Below are the density and volume per atom of 13 crystals of space group R3m that contain sulfur. The values are results of PBEsol calculations carried out with VASP 6.6.1.

```
crystal,density (g/cm³),volume per atom (Å³)
Mg2TeS,3.140,27.5
Hg2SnPb2S5,7.890,23.0
GePbTeS,7.019,26.0
CrAgSeS,5.971,18.8
GaSbTe2S,6.360,25.0
ScCdSbS,4.412,29.3
Zn4SnSe2S3,4.649,22.7
Cd2Pb3SeS4,7.387,23.7
LiBS2,2.290,14.8
Mg5Zn3Se7S,3.867,24.2
CuInS2,5.232,19.2
BePbSeS,5.633,24.1
Zn3Pb2SeS4,5.471,24.8
```

The volume per atom is largest for ScCdSbS (29.3 Å³) and smallest for LiBS2 (14.8 Å³). A clear trend of the volume per atom with the density is not found for these crystals.

Mean atomic mass divided by volume per atom gives the density. With units of u and Å³, a factor of 1.6605 is needed to express it in g/cm³. The mean volume per atom is 26.2 Å³ for the 3 crystals that contain tellurium and 22.5 Å³ for all other crystals in the table.